The values of minimum optical phonon frequency and volume per atom below were calculated, not measured. They cover 13 crystals that contain oxygen and were obtained with r2SCAN in the unnamed plane-wave code.

```
crystal	structure	min. optical phonon at Γ (cm⁻¹)	volume per atom (Å³)
WPb2O5	C2/m	32.3	17.65
Ba2HfO4	I4/mmm	86.2	16.71
SrCa2O3	Immm	-191.1	15.81
KLaHfO4	P4/nmm	45.2	15.73
CdSeO4	Cmcm	56.2	14.32
ZnAu2O4	I4_1/amd	54.9	14.17
LaPO4	I4_1/amd	105.7	13.79
NbO2	P4_2/mnm	103.4	11.77
Li2YInO4	I-4m2	41.7	11.70
B3BiO6	C2	133.7	11.37
CoSnO3	R-3	137.0	11.35
Ir3WO8	Immm	129.8	10.86
Ti2O3	R-3c	215.3	10.31
```

Of all entries, WPb2O5 has the largest volume per atom (17.65 Å³). Ti2O3 has the smallest (10.31 Å³). The minimum optical phonon frequency and the volume per atom tend to move in opposite directions. The tendency does not hold for Ba2HfO4 and Li2YInO4. Ba2HfO4 has a higher minimum optical phonon frequency (86.2 cm⁻¹ vs. 41.7 cm⁻¹). Its volume per atom is nonetheless larger (16.71 Å³ vs. 11.70 Å³). Imaginary phonon frequencies appear in the table with a negative sign. Where they occur, the structure is not stable in its present form.